Table of band gaps for crystals that contain scandium

Below you'll find 18 crystals that contain scandium with their band gaps. These are calculated values. The method was PBEsol, run in GPAW. The geometries come from an earlier relaxation with PBE. That is not the method behind the values here. Mean atomic mass needs no calculation here. The formula alone gives it.

```
crystal       structure  mean atomic mass (u)  band gap (eV)
LuScTa2Se8           Cm                 101.1           0.64
Li2ScTaTe4         P2/m                  93.8           0.00
ScRh5            P6/mmm                  93.3           0.00
Sc2AlGaSb4       P4/mmm                  84.2           0.00
Sc2Ni2Sn         P4/mbm                  65.2           0.00
ScNi2       cubic Laves                  54.1           0.00
ScInN2           P4/nmm                  46.9           0.46
La2ScAlO6        P4/mmm                  44.6           2.91
Sc2InN3           P-3m1                  41.1           0.98
Sc3GaInN5            Cm                  38.9           1.42
ScAlInN3           I4mm                  38.1           0.82
ScGaN2             Pmmn                  35.7           1.42
CsKNaScF6          Pmmm                  35.4           4.83
Y2ScAlO6          P-6m2                  34.6           3.06
Sc2GaN3           P-3m1                  33.6           0.73
YSc2AlN4           Cccm                  32.7           0.37
Sc3GaO6              Cm                  30.1           3.57
ScAlSi2O7            C2                  21.8           4.51
```

ScGaN2 has a mean atomic mass of 35.7 u and CsKNaScF6 one of 35.4 u, nearly the same. The band gap is 1.42 eV for ScGaN2 but 4.83 eV for CsKNaScF6. Crystals with a higher mean atomic mass mostly have a smaller band gap. It is a tendency, not a strict rule. Against this, La2ScAlO6 has a higher mean atomic mass than YSc2AlN4 (44.6 u against 32.7 u). Its band gap, 2.91 eV, is larger than that of YSc2AlN4, 0.37 eV. 4 crystals in the table contain oxygen. Their mean band gap is 3.51 eV, against 0.83 eV for the others.

Measured band gaps are usually larger than those calculated with PBEsol.